A table of crystals that contain germanium with formation energy and effective electron mass

We ran r2SCAN in VASP on 19 crystals that contain germanium. What came out is the formation energy and effective electron mass you see in the table.

| crystal | formation energy (eV/atom) | electron mass (mₑ) |
|---|---|---|
| TiGeO4 (P312) | -2.477 | 1.92 |
| Hf4NiPt3Ge4 (R3m) | -1.007 | 1.12 |
| TaAlSiGeO8 (I-4m2) | -2.710 | 1.10 |
| Si3Ge2O10 (Imm2) | -2.486 | 0.67 |
| GeS2 (P4_12_12) | -0.350 | 0.66 |
| Ge2PN3 (P2_1) | 0.288 | 0.57 |
| Mg2CdGe3O6 (Cm) | -1.716 | 0.52 |
| Ge2SnS5O (P1) | -0.545 | 0.47 |
| Hf2SiGeO8 (Cmmm) | -3.015 | 0.44 |
| Al4GeO8 (C2/m) | -3.016 | 0.43 |
| LuYGe2O7 (C2) | -2.862 | 0.43 |
| Rb8SiGeO8 (P1) | -1.985 | 0.42 |
| MgZnSiGeO6 (Cc) | -2.438 | 0.40 |
| Mg2SiGeSn2O10 (Cm) | -2.241 | 0.34 |
| SiGe7Sn2C10 (C2) | 0.371 | 0.33 |
| ZrGe3O8 (Immm) | -2.241 | 0.29 |
| SiGeSn2O8 (Cmm2) | -2.065 | 0.26 |
| ScGe4Bi3Te10 (Pm) | -0.279 | 0.17 |
| Cs2GeSnBr2Cl4 (I4/mmm) | -1.503 | 0.12 |

Which crystal has the largest effective electron mass? That's TiGeO4, at 1.92 mₑ. The smallest belongs to Cs2GeSnBr2Cl4, at 0.12 mₑ. Compare the formation energy with the effective electron mass. There's no clear pattern in this table. Here's a pair worth a look. Formation energy: -2.477 eV/atom for TiGeO4, -2.486 eV/atom for Si3Ge2O10. Close. Effective electron mass: 1.92 mₑ and 0.67 mₑ. Not close.